## The effective hole mass and volume per atom of crystals that contain lead

Calculated with PBEsol in GPAW, the effective hole mass and volume per atom of 13 crystals that contain lead are set out below.

```json
[
  {"crystal": "TlPbBr3", "structure": "cubic perovskite", "hole mass (mₑ)": 0.1, "volume per atom (Å³)": 39.4},
  {"crystal": "Cs2Pb2Br3Cl3", "structure": "Pmmm", "hole mass (mₑ)": 0.1, "volume per atom (Å³)": 37.9},
  {"crystal": "Cs2Pb2BrCl5", "structure": "I4/mmm", "hole mass (mₑ)": 0.2, "volume per atom (Å³)": 36.1},
  {"crystal": "Cd2Pb2SeS3", "structure": "P3m1", "hole mass (mₑ)": 0.8, "volume per atom (Å³)": 29.4},
  {"crystal": "MgPb2Se2S", "structure": "Immm", "hole mass (mₑ)": 0.3, "volume per atom (Å³)": 25.0},
  {"crystal": "Zn2PbSeS2", "structure": "I-4m2", "hole mass (mₑ)": 0.4, "volume per atom (Å³)": 24.6},
  {"crystal": "MgPb2SeS2", "structure": "P3m1", "hole mass (mₑ)": 0.2, "volume per atom (Å³)": 23.8},
  {"crystal": "Rb2CdPbF6", "structure": "P4/mmm", "hole mass (mₑ)": 0.4, "volume per atom (Å³)": 19.5},
  {"crystal": "MgZnPbS3", "structure": "P3m1", "hole mass (mₑ)": 0.4, "volume per atom (Å³)": 19.4},
  {"crystal": "SrMo2PbO8", "structure": "I-4", "hole mass (mₑ)": 2.0, "volume per atom (Å³)": 14.5},
  {"crystal": "Sr2HfPbO6", "structure": "Fm-3m", "hole mass (mₑ)": 1.2, "volume per atom (Å³)": 14.4},
  {"crystal": "HfTi2Pb3O9", "structure": "P4mm", "hole mass (mₑ)": 0.5, "volume per atom (Å³)": 13.0},
  {"crystal": "Ti4Pb2O9F2", "structure": "C2/m", "hole mass (mₑ)": 2.1, "volume per atom (Å³)": 12.3}
]
```

On the whole, a larger volume per atom goes with a smaller effective hole mass. Compare Cd2Pb2SeS3 with MgPb2SeS2: the volume per atom is 29.4 Å³ for Cd2Pb2SeS3 and 23.8 Å³ for MgPb2SeS2, so larger for Cd2Pb2SeS3, whereas the effective hole mass of Cd2Pb2SeS3, 0.8 mₑ, is larger than that of MgPb2SeS2, 0.2 mₑ. The 3 crystals that contain bromine have a mean volume per atom of 37.8 Å³, against 19.6 Å³ for the rest. Of the crystals listed, TlPbBr3 has the largest volume per atom (39.4 Å³) and Ti4Pb2O9F2 the smallest volume per atom (12.3 Å³).